The table lists the elastic constant C11, density and Young's modulus of 11 crystals that contain antimony, calculated with SevenNet-l3i5 in SevenNet.

| crystal | structure | C11 (GPa) | density (g/cm³) | Young's modulus (GPa) |
|---|---|---|---|---|
| Al3SbAsP | P3m1 | 102 | 3.47 | 73 |
| Al4SbAs2P | R3m | 104 | 3.49 | 75 |
| Ca3SbN | Pm-3m | 100 | 3.67 | 90 |
| AlGa3Sb2As2 | P-4m2 | 85 | 4.88 | 61 |
| In3SbAsP | P3m1 | 70 | 5.13 | 52 |
| AlIn6Sb7 | R3 | 57 | 5.23 | 34 |
| Ga2SbAs | P-4m2 | 83 | 5.25 | 60 |
| TiCuSb | P6_3/mmc | 191 | 7.64 | 87 |
| TaAg2SbO6 | R-3 | 282 | 8.28 | 197 |
| Ni3Sb | Cu3Au type | 232 | 9.57 | 152 |
| Th5Sb3 | P6_3/mcm | 122 | 10.60 | 58 |

The elastic constant C11 ranges from 57 GPa for AlIn6Sb7 to 282 GPa for TaAg2SbO6. Elastic constant C11 and Young's modulus mostly change together, with higher elastic constants C11 going along with higher Young's moduli. The trend does not always hold. Th5Sb3 has a higher elastic constant C11 than Ca3SbN (122 GPa against 100 GPa), yet its Young's modulus is lower: 58 GPa compared with 90 GPa. The mean elastic constant C11 is 89 GPa among the 5 crystals that contain arsenic and 164 GPa among the others.